Maximum atomic spin moment and density of states near the Fermi level of crystals of two elements

The table lists the maximum atomic spin moment and density of states near the Fermi level of 12 crystals of two elements, calculated with LDA in CP2K. The crystal structures had been relaxed beforehand with PBE.

```
crystal	max. spin moment of an atom (μB)	DOS within 0.2 eV of the Fermi level (states/eV per atom)
MnB (Pnma)	2.05	0.39
CrSb (NiAs type)	3.20	0.55
Fe4Co (Fmmm)	2.59	0.66
CrSe (zinc blende)	4.13	0.70
FeGe (P2_13)	1.29	0.93
ScNi5 (P6/mmm)	0.37	1.01
FeCu4 (R-3m)	0.00	1.04
AlFe (CsCl type)	0.81	1.12
MoO2 (P4_2/mnm)	0.00	1.21
Ni5Cu3 (I4/mmm)	0.42	1.30
V3Ga (P6_3/mmc)	0.00	1.80
V3Ga (Pm-3n)	0.00	1.92
```

The data show a tendency for the density of states near the Fermi level to be lower in crystals whose maximum atomic spin moment is larger. CrSe and MnB depart from this tendency. CrSe has the larger maximum atomic spin moment (4.13 μB against 2.05 μB), yet its density of states near the Fermi level (0.70 states/eV per atom) is higher than that of MnB (0.39 states/eV per atom).